**Mean nearest-neighbour distance and formation energy for a set of crystals that contain niobium**

For 18 crystals that contain niobium, the mean nearest-neighbour distance and formation energy were calculated with PBEsol using the unnamed code. The values are given below.

```
crystal            mean nearest-neighbour distance (Å)  formation energy (eV/atom)
NbWO5 (Pmc2_1)                                    1.83                      -2.280
NbIrRu2O8 (Imm2)                                  1.96                      -1.449
NbVBC (P3m1)                                      1.97                      -0.568
DyNbO4 (P2/c)                                     1.97                      -3.169
NbGaPb2O6 (Amm2)                                  2.04                      -1.915
NbNF (Cmmm)                                       2.04                      -1.508
NbAgN2 (R-3m)                                     2.07                      -0.419
TaNb6N7 (R-3)                                     2.15                      -1.165
Zr4NbO10 (Immm)                                   2.17                      -3.249
Nb5MoN6 (P-6m2)                                   2.18                      -1.143
HfNb2N3 (C2/m)                                    2.19                      -1.417
Hf6NbC4N3 (R3m)                                   2.25                      -1.299
NbAgS3 (R-3)                                      2.39                      -0.592
NbAlNiRu (P4mm)                                   2.56                      -0.412
Nb6As5P (P-62m)                                   2.58                      -0.802
NbW7 (Pm-3)                                       2.60                       0.131
NbAl6W2 (C222)                                    2.64                      -0.047
TaNbMo2 (Heusler)                                 2.77                      -0.158
```

The largest mean nearest-neighbour distance in the table is found for TaNbMo2 (2.77 Å), and the smallest mean nearest-neighbour distance for NbWO5 (1.83 Å). A larger mean nearest-neighbour distance mostly goes together with a higher formation energy in this table. A counterexample is given by HfNb2N3 and NbVBC. Although HfNb2N3 has the larger mean nearest-neighbour distance (2.19 Å against 1.97 Å), a lower formation energy is obtained for it (-1.417 eV/atom against -0.568 eV/atom). Although the mean nearest-neighbour distance is nearly equal for NbIrRu2O8 (1.96 Å) and DyNbO4 (1.97 Å), their formation energy differs clearly: -1.449 eV/atom against -3.169 eV/atom.